**Table of surface energy, net spin moment per atom, mean nearest-neighbour distance and work function for films with (010) faces**

This table gives calculated values of the surface energy, net spin moment per atom, mean nearest-neighbour distance and work function for 8 films with (010) faces, obtained with PBEsol in the unnamed code.

\begin{tabular}{lrrrrrr}
\hline
crystal & crystal structure & film & surface energy (J/m²) & net moment per atom (μB) & mean nearest-neighbour distance (Å) & work function (eV) \\
\hline
Co3B(010) & Pnma & 9.8 Å & 3.33 & 0.9 & 1.9905 & 4.25 \\
Zr4CrN5(010) & Immm & 6.8 Å & 1.48 & 0.3 & 2.1774 & 2.71 \\
Co2Pd4Si3(010) & Amm2 & 5.2 Å & 2.22 & 0.2 & 2.3212 & 4.84 \\
Fe2Co(010) & Fmmm & 4.0 Å & 2.69 & 2.4 & 2.3571 & 4.90 \\
Fe5CoNi2(010) & Cmm2 & 9.6 Å & 2.68 & 2.0 & 2.3977 & 4.92 \\
Fe6Co5Ni(010) & Cmmm & 17.8 Å & 2.63 & 2.1 & 2.3982 & 4.94 \\
CsCrCl3(010) & C2/m & 14.2 Å & 0.16 & 0.8 & 2.5827 & 3.62 \\
Y2Mn2AlSb(010) & Amm2 & 7.9 Å & 1.22 & 0.8 & 2.6244 & 3.44 \\
\hline
\end{tabular}

With some exceptions, the crystals with larger net spin moments per atom are also those with larger work functions. Y2Mn2AlSb(010) and Co2Pd4Si3(010) run against this tendency. Although the net spin moment per atom of Y2Mn2AlSb(010) is larger, 0.8 μB as against 0.2 μB, its work function (3.44 eV) is smaller than that of Co2Pd4Si3(010) (4.84 eV). Fe6Co5Ni(010) has the largest work function in the table (4.94 eV). The smallest work function is found for Zr4CrN5(010) (2.71 eV).